### Calculated elastic constant C11, elastic constant C13 and elastic constant C44 for crystals of space group P4/nmm

Below are calculated values of the elastic constant C11, elastic constant C13 and elastic constant C44 for 8 crystals of space group P4/nmm. The method throughout was MACE-MPA-0+D3(BJ), run in MACE.

\begin{tabular}{lrrr}
\hline
crystal & C11 (GPa) & C13 (GPa) & C44 (GPa) \\
\hline
ZrSiS & 299.81 & 83.47 & 110 \\
ZrSiSe & 280.27 & 65.99 & 100 \\
ZrSiTe & 236.58 & 68.26 & 81 \\
LuBiS2O & 137.54 & 35.59 & 7 \\
YIO & 123.57 & 11.11 & 6 \\
LaIO & 113.91 & 21.15 & 24 \\
ZnSe & 63.63 & 18.79 & 16 \\
Na2InH4ClO4 & 35.99 & 25.68 & 17 \\
\hline
\end{tabular}

Taken across the table, the crystals with the higher elastic constant C44 mostly show the higher elastic constant C13 too. It does not hold for LaIO against LuBiS2O: elastic constant C44 24 GPa against 7 GPa, but elastic constant C13 21.15 GPa against 35.59 GPa, so the elastic constant C13 of LaIO is lower.